For 13 point defects in crystals that contain fluorine we calculated the change in volume per atom and distance to the site's neighbours with CHGNet 0.3.0, running the chgnet package, and the results are summarised below.

| crystal | crystal structure | defect | change in volume (%) | mean distance to neighbours (Å) |
|---|---|---|---|---|
| BaSrI2F2 | R-3m | Rb-doped, cell of 24 atoms | 0.37 | 3.52 |
| BaClF | P4/nmm | Se-doped, cell of 24 atoms | 0.70 | 3.38 |
| Na6S2ClO8F | Fm-3m | Sr-doped, cell of 36 atoms | 3.57 | 2.49 |
| CdF2 | I4/mmm | 6.25% O, −1.2% biaxial strain in the (001) plane | 0.20 | 2.34 |
| YF3 | ReO3 type | In-doped, cell of 32 atoms | −2.06 | 2.14 |
| HfAlN2F | P-6m2 | 16.7% Zn | 1.58 | 2.12 |
| ZrNiF6 | Fm-3m | In-doped, cell of 32 atoms | −0.63 | 2.11 |
| MgZnF4 | Cmmm | Li-doped, cell of 24 atoms | −0.77 | 2.09 |
| CrF2 | P2_1/c | Mn-doped, −1.2% biaxial strain in the (100) plane, cell of 36 atoms | −0.91 | 2.09 |
| CoF2 | P4_2/mnm | Fe-doped, −1.6% biaxial strain in the (001) plane, cell of 24 atoms | 0.81 | 2.09 |
| VF3 | R-3c | 25% Hf | 9.45 | 2.01 |
| ZrMnF6 | Fm-3m | Nb-doped, cell of 32 atoms | 0.35 | 1.95 |
| Sr2FeO3F | P4/nmm | 8.33% N | 0.16 | 1.76 |

The change in volume per atom ranges from −2.06 % for In-doped YF3 to 9.45 % for VF3 with 25% Hf. We see no obvious link between change in volume per atom and distance to the site's neighbours in this set.